## Results on density of states near the Fermi level and work function for films with (100) faces that contain germanium

The table below lists the density of states near the Fermi level and work function of 16 films with (100) faces that contain germanium, as calculated with PBE in VASP. Before the present calculations, PBEsol had been used to relax the crystal structures.

```
crystal              crystal structure                     film  DOS within 0.2 eV of the Fermi level (states/eV per atom)  work function (eV)
Ge3C(100)                        P-4m2                   16.3 Å                                                      0.126                4.32
Si2GeC(100)                      P-4m2                   12.2 Å                                                      0.133                4.30
CaNiGeH(100)                    P4/nmm                    5.9 Å                                                      0.220                3.24
Si3Ge2C(100)                     I-4m2                    9.1 Å                                                      0.257                4.71
W2MoSi5Ge(100)                       –  12 Å, Ge at the surface                                                      0.362                4.58
MoSiGe(100)                       Pnma                   12.4 Å                                                      0.428                4.90
ZrGe(100)                         Pnma                   14.0 Å                                                      0.518                2.71
MnAlGe(100)                     P4/nmm                    9.6 Å                                                      0.547                4.55
Ba5Mg3Ag2Ge5(100)                    –  12 Å, Ag at the surface                                                      0.596                2.84
TiNiGe2(100)                    Pmn2_1                    7.7 Å                                                      0.614                4.28
CoAuSiGe(100)                   Pmn2_1                    5.4 Å                                                      0.642                4.51
RhGe(100)                         Pnma                    8.5 Å                                                      0.657                4.63
CoGe(100)                         C2/m                   17.1 Å                                                      0.668                4.47
TiSiGe(100)                       C2/c                    4.2 Å                                                      0.673                4.31
Co3PdRu3Si3Ge2(100)                  –  14 Å, Pd at the surface                                                      0.728                4.39
YTiGe(100)                      P4/nmm                   10.0 Å                                                      1.287                3.58
```

The values of density of states near the Fermi level and work function do not appear to be related in any systematic way here.